The calculations covered 10 crystals of three elements. They were done in SIESTA with RPBE. The table records the band gap, effective hole mass and effective electron mass for each. A prior relaxation with PBEsol supplied the crystal structures.

```
crystal,structure,band gap (eV),hole mass (mₑ),electron mass (mₑ)
Al2SbAs,Ima2,0.67,0.225,0.15
LuAlO3,P-3m1,3.22,1.010,0.38
SiGeO4,I4_1md,2.99,1.321,0.38
Cd3Te2S,Imm2,0.88,0.215,0.09
SrSnO3,Pnma,1.98,2.041,0.41
Cd3Se2S,Imm2,1.05,0.249,0.10
Na2LiS3,Amm2,0.60,0.915,0.35
Al3InO6,Cm,3.25,2.901,0.35
SrTiO3,P6_3/mmc,1.86,1.459,0.65
Si3GeO8,P3,4.98,1.886,1.51
```

The effective hole mass was largest for Al3InO6 (2.901 mₑ) and smallest for Cd3Te2S (0.215 mₑ). Band gap and effective hole mass tended to rise together. A larger band gap usually came with a larger effective hole mass. LuAlO3 went against this. Its band gap was larger than that of SrSnO3 (3.22 eV against 1.98 eV). Yet its effective hole mass was smaller: 1.010 mₑ against 2.041 mₑ. Among the crystals that contain oxygen, 6 in all, the effective hole mass averaged 1.770 mₑ. The remaining crystals averaged 0.401 mₑ.